Results for crystals that contain mercury: minimum optical phonon frequency, mean nearest-neighbour distance and density

We calculated the minimum optical phonon frequency, mean nearest-neighbour distance and density of 13 crystals that contain mercury with PBEsol, using VASP. The results are collected in the table.

| crystal | structure | min. optical phonon at Γ (cm⁻¹) | mean nearest-neighbour distance (Å) | density (g/cm³) |
|---|---|---|---|---|
| HgSn2C3N6 | C2/m | -88.0 | 1.475 | 4.766 |
| Mg5HgO6 | P-6m2 | -171.6 | 2.064 | 4.672 |
| Ba2HgTeO6 | Fm-3m | -126.1 | 2.188 | 7.665 |
| K2HgF4 | I4/mmm | -66.0 | 2.319 | 4.309 |
| MgHg4S5 | I-4m2 | 22.4 | 2.519 | 6.589 |
| MgCdHg3Se5 | Imm2 | 21.1 | 2.628 | 6.659 |
| Hg4Te3S | Pmm2 | 16.7 | 2.690 | 7.863 |
| HgTe | P3_221 | 20.6 | 2.743 | 9.103 |
| Ga2Hg | antifluorite | 111.4 | 2.768 | 8.646 |
| NaHgP | P4/nmm | -46.2 | 2.788 | 6.392 |
| YHg2 | P6/mmm | 39.1 | 2.958 | 11.744 |
| CdHgSb | half-Heusler | 76.9 | 2.962 | 9.027 |
| Ba2Hg | I4/mmm | 58.8 | 3.500 | 6.207 |

In most cases, the crystals with the larger mean nearest-neighbour distance also showed the higher minimum optical phonon frequency. The trend did not hold for NaHgP and MgHg4S5: NaHgP had the larger mean nearest-neighbour distance (2.788 Å, against 2.519 Å for MgHg4S5), but its minimum optical phonon frequency, -46.2 cm⁻¹, was lower than that of MgHg4S5, 22.4 cm⁻¹. Although their mean nearest-neighbour distances were close, 2.768 Å for Ga2Hg and 2.788 Å for NaHgP, the minimum optical phonon frequency differed clearly: 111.4 cm⁻¹ against -46.2 cm⁻¹. Of the crystals in the table, Ga2Hg had the highest minimum optical phonon frequency (111.4 cm⁻¹) and Mg5HgO6 the lowest minimum optical phonon frequency (-171.6 cm⁻¹).

In the phonon table, negative frequencies stood for imaginary ones, which meant that the structure was not stable in this form. Whether all of these crystals can actually be made was not shown by the calculations, and some exist only on paper.